The table below lists the mean nearest-neighbour distance and surface energy I have calculated so far for 13 films with (010) faces that contain arsenic, using PET-OMat-S in UPET.

```
crystal,crystal structure,film,mean nearest-neighbour distance (Å),surface energy (J/m²)
MoAs2(010),C2/m,9.8 Å,2.5577,1.275
Ru2AsP(010),Pmc2_1,19.4 Å,2.3091,1.850
Al2In3SbAs4(010),Cm,8.5 Å,2.5684,0.492
Ga4SbAsP2(010),Cm,6.0 Å,2.4225,0.580
Ga3AsP2(010),Imm2,11.8 Å,2.3863,0.727
SrLaPd4As4(010),C2/m,4.3 Å,2.5795,0.723
NiAs2(010),Pnnm,8.6 Å,2.3344,0.891
Ga4InSb2As3(010),Imm2,6.4 Å,2.5690,0.480
Al2Ga2AsP3(010),Cm,9.8 Å,2.3736,0.769
AlGa2In2As5(010),Cm,8.2 Å,2.5096,0.509
In5AsP3N(010),Imm2,8.2 Å,2.4499,0.545
RuAs2(010),Pnnm,6.2 Å,2.4055,1.168
In4SbAsP2(010),Cm,6.4 Å,2.6191,0.458
```

On the whole, a lower surface energy is mostly found in the crystals whose mean nearest-neighbour distance is larger. The trend fails for MoAs2(010) and Ga3AsP2(010). MoAs2(010) leads in mean nearest-neighbour distance, 2.5577 Å to 2.3863 Å, and yet its surface energy of 1.275 J/m² is higher than the 0.727 J/m² of Ga3AsP2(010).

The same kind of exception appears for SrLaPd4As4(010) and AlGa2In2As5(010). With 2.5795 Å, the mean nearest-neighbour distance of SrLaPd4As4(010) is larger than the 2.5096 Å of AlGa2In2As5(010), yet the surface energy of SrLaPd4As4(010), 0.723 J/m², is higher than that of AlGa2In2As5(010), 0.509 J/m². Ru2AsP(010) comes out with the highest surface energy in the table, 1.850 J/m², while the lowest surface energy, 0.458 J/m², belongs to In4SbAsP2(010). Averaged over the 5 crystals that contain indium, the surface energy is 0.497 J/m². For the rest it is 0.998 J/m².